**Mean nearest-neighbour distance, maximum atomic spin moment and formation energy of crystals of three elements**

The table lists mean nearest-neighbour distance, maximum atomic spin moment and formation energy for 9 crystals of three elements, all calculated with PBEsol in VASP.

| crystal | structure | mean nearest-neighbour distance (Å) | max. spin moment of an atom (μB) | formation energy (eV/atom) |
|---|---|---|---|---|
| PrTl2Cd | Heusler | 3.2100 | 2.1 | −0.2595 |
| Fe6CoPt | Amm2 | 2.4526 | 2.7 | −0.0221 |
| MgMnO2 | P4/mmm | 1.9950 | 2.9 | −1.8112 |
| Mn3Zn4Au | Cmmm | 2.6136 | 3.0 | 0.0191 |
| CaMn4O8 | R-3m | 1.9462 | 2.4 | −2.0055 |
| CoCuPt2 | P2/m | 2.6169 | 1.8 | −0.0162 |
| Fe7NiB4 | Cmm2 | 2.1131 | 1.9 | −0.3590 |
| CrAuO2 | C2/m | 2.0034 | 2.7 | −1.3192 |
| RuPbO3 | Imma | 2.0898 | 0.7 | −1.0537 |

Of the crystals in the table, PrTl2Cd has the largest mean nearest-neighbour distance, 3.2100 Å, and CaMn4O8 the smallest mean nearest-neighbour distance, 1.9462 Å. As a rule, a higher formation energy goes with a larger mean nearest-neighbour distance in this table. Against the trend, the mean nearest-neighbour distance of Mn3Zn4Au (2.6136 Å) is smaller than that of PrTl2Cd (3.2100 Å), even though the formation energy of Mn3Zn4Au is higher, 0.0191 eV/atom against −0.2595 eV/atom.